Maximum atomic spin moments for a set of crystals of space group Pmmm

Below are calculated maximum atomic spin moments for 7 crystals of space group Pmmm. The calculations used PBE and ran in VASP 6.6.1. These calculations start from structures that were already relaxed with PBEsol. The mean atomic mass is bookkeeping. It follows from the formula of each crystal.

\begin{tabular}{lrr}
\hline
crystal & max. spin moment of an atom (μB) & mean atomic mass (u) \\
\hline
ScCoH2 & 0.28 & 26 \\
HfTiNbVO8 & 1.46 & 42 \\
Mn3Al2Co3N2 & 0.93 & 42 \\
MnFe2Ni3 & 2.45 & 57 \\
Fe3CoNi8 & 2.82 & 58 \\
MnFe2Pd3 & 3.69 & 81 \\
MnCdTe2 & 4.11 & 106 \\
\hline
\end{tabular}

The mean atomic mass and the maximum atomic spin moment tend to rise together. Where the mean atomic mass is higher, the maximum atomic spin moment is usually larger too. On average, the maximum atomic spin moment is 1.34 μB for the 3 crystals that contain cobalt, and 2.93 μB for the others. At the top for maximum atomic spin moment stands MnCdTe2, with 4.11 μB. At the bottom stands ScCoH2, with 0.28 μB.